Computed surface energy and work function for films with (100) faces

Each row of the table is one of 11 films with (100) faces. The columns give the surface energy and work function. These are results of LDA calculations in Quantum ESPRESSO.

\begin{tabular}{lrrrr}
\hline
crystal & crystal structure & film & surface energy (J/m²) & work function (eV) \\
\hline
K2NiAs2(100) & Cmcm & 9.6 Å & 0.4 & 3.2 \\
TiNiGe(100) & Pnma & 12.2 Å & 2.7 & 3.2 \\
NaZn2Ga2(100) & I4/mmm & 5.9 Å & 0.8 & 3.8 \\
Ti3MoN2(100) & Imm2 & 6.2 Å & 2.3 & 4.0 \\
TiWO4(100) & I-4m2 & 7.7 Å & 1.3 & 4.2 \\
Sn(100) & I4\_1/amd & 17.3 Å & 0.6 & 4.3 \\
Ta2NbAl9(100) & C2/m & 12.7 Å & 2.5 & 4.4 \\
PtIrSi2(100) & Pmn2\_1 & 7.1 Å & 2.3 & 5.1 \\
Ca2CuCl2O2(100) & I4/mmm & 7.6 Å & 0.9 & 5.2 \\
PdPt(100) & P4/nmm & 8.2 Å & 2.4 & 5.5 \\
VO2(100) & P4\_2/mnm & 4.5 Å & 1.2 & 5.6 \\
\hline
\end{tabular}

The work function does not tell us much about the surface energy here. The highest surface energy in the table belongs to TiNiGe(100), at 2.7 J/m². The lowest belongs to K2NiAs2(100), at 0.4 J/m².